## Table of substitution energy, change in volume per atom and density of states near the Fermi level for point defects in crystals that contain nitrogen

For 11 point defects in crystals that contain nitrogen, the substitution energy, change in volume per atom and density of states near the Fermi level were calculated with r2SCAN+rVV10 using the unnamed plane-wave code, and the results are collected below.

\begin{tabular}{lrrrrr}
\hline
crystal & crystal structure & defect & substitution energy (eV) & change in volume (\%) & DOS within 0.4 eV of the Fermi level (states/eV per atom) \\
\hline
NbMoN2 & P-6m2 & W-doped, cell of 36 atoms & 0.372 & 0.052 & 0.5 \\
MoN & WC type & W-doped, cell of 36 atoms & 0.378 & 0.089 & 0.5 \\
Hf3ZnN & Cmcm & O-doped, cell of 30 atoms & -1.321 & -0.147 & 0.5 \\
Co3CuN & Pm-3m & C-doped, cell of 40 atoms & 0.812 & 0.237 & 0.5 \\
HfTi7N4 & Amm2 & S-doped, cell of 24 atoms & 1.831 & 4.225 & 0.5 \\
WN & WC type & Rh-doped, cell of 36 atoms & -0.251 & 0.488 & 0.4 \\
HfTi2N3 & P2/m & O-doped, cell of 24 atoms & -1.402 & 0.191 & 0.4 \\
Hf5N4 & R-3m & C-doped, cell of 36 atoms & 1.227 & 0.411 & 0.4 \\
Zr2NbMoN4 & Pmm2 & Ta-doped, cell of 32 atoms & 0.222 & -0.054 & 0.4 \\
W2N3 & P6\_3/mmc & S-doped, cell of 40 atoms & -1.702 & 3.022 & 0.3 \\
TiW2CN2 & P-6m2 & Mo-doped, cell of 24 atoms & -0.044 & -0.078 & 0.2 \\
\hline
\end{tabular}

Within these crystals, the substitution energy gives little guide to the change in volume per atom. O-doped Hf3ZnN sits at the bottom of the change in volume per atom range with -0.147 %, and S-doped HfTi7N4 at the top with 4.225 %. The energies listed are for neutral defects. Atoms removed or added are exchanged with the pure elements.